We report the lattice parameter c, elastic constant C44 and Debye temperature of 17 crystals of the CdI2 type. The values were obtained from PET-OMAD-S calculations in UPET 0.3.1.

```
crystal  c (Å)  C44 (GPa)  elastic Debye temperature (K)
SrPb2     4.94       21.1                          124.6
BaPb2     5.12       22.0                          128.3
PtTe2     5.18       20.4                          175.6
NaGe2     5.02       10.5                          228.2
Ag2F      5.73       16.8                          233.1
BaGe2     5.28       41.7                          242.8
SrGe2     5.07       39.5                          254.4
CaGe2     4.87       36.9                          286.6
Nb2Mo     2.83       62.3                          297.6
BaSi2     5.22       49.3                          315.6
LiCu2     6.35       23.0                          333.2
SrSi2     5.00       46.6                          348.7
CaSi2     4.78       41.6                          390.3
V2B       4.50       50.4                          472.2
Al2Mo     2.69       79.7                          504.9
IrRu2     6.57      213.6                          525.8
V2C       4.50       55.6                          587.3
```

The highest elastic constant C44 in the table belongs to IrRu2, at 213.6 GPa, and the lowest elastic constant C44 to NaGe2, at 10.5 GPa. In most cases, the crystals with the higher elastic constant C44 also have the higher Debye temperature. BaGe2 and LiCu2 run against this tendency. BaGe2 has the higher elastic constant C44 of the two (41.7 GPa against 23.0 GPa), yet its Debye temperature is lower (242.8 K against 333.2 K). The same kind of deviation occurs for Nb2Mo and CaSi2. Nb2Mo shows the higher elastic constant C44 of the two, 62.3 GPa compared with 41.6 GPa. Its Debye temperature is still lower than that of CaSi2, 297.6 K compared with 390.3 K. Along CaGe2 36.9 GPa, SrGe2 39.5 GPa, BaGe2 41.7 GPa, where only one element changes down a group, each step raises the elastic constant C44.